# Poisson's ratio and Young's modulus for a set of crystals that contain antimony

For 9 crystals that contain antimony, the Poisson's ratio and Young's modulus were calculated with MACE-MPA-0, using MACE 0.3.16, and the results are collected in the following table.

```
crystal             Poisson's ratio  Young's modulus (GPa)
Ca2AlSbO6 (Fm-3m)            0.2486                 244.06
ScPb2SbO6 (P4/mmm)           0.2652                 200.42
BaTiNi2Sb2 (R3m)             0.2690                  91.69
Ga2B2SbAsN2 (Pm)             0.3060                  98.04
Al5SbAs4 (R3m)               0.3145                  82.95
In5Sb2As3 (I-4m2)            0.3239                  49.02
AlIn2BSb4 (P-4m2)            0.3341                  49.31
Al2Ni12BiSb (Fmm2)           0.3466                 151.11
In2SbAs (P4/nmm)             0.3532                  45.54
```

In general, the Young's modulus decreases as the Poisson's ratio increases, although the correspondence is not strict. One departure concerns Al2Ni12BiSb and Al5SbAs4. With a Poisson's ratio of 0.3466, Al2Ni12BiSb exceeds Al5SbAs4 (0.3145), while its Young's modulus, at 151.11 GPa, is higher than that of Al5SbAs4, at 82.95 GPa. Of the crystals in the table, 3 contain indium. Their mean Young's modulus is 47.96 GPa, while that of the remaining crystals is 144.71 GPa. Of the crystals listed, Ca2AlSbO6 has the highest Young's modulus, at 244.06 GPa, and In2SbAs the lowest Young's modulus, at 45.54 GPa.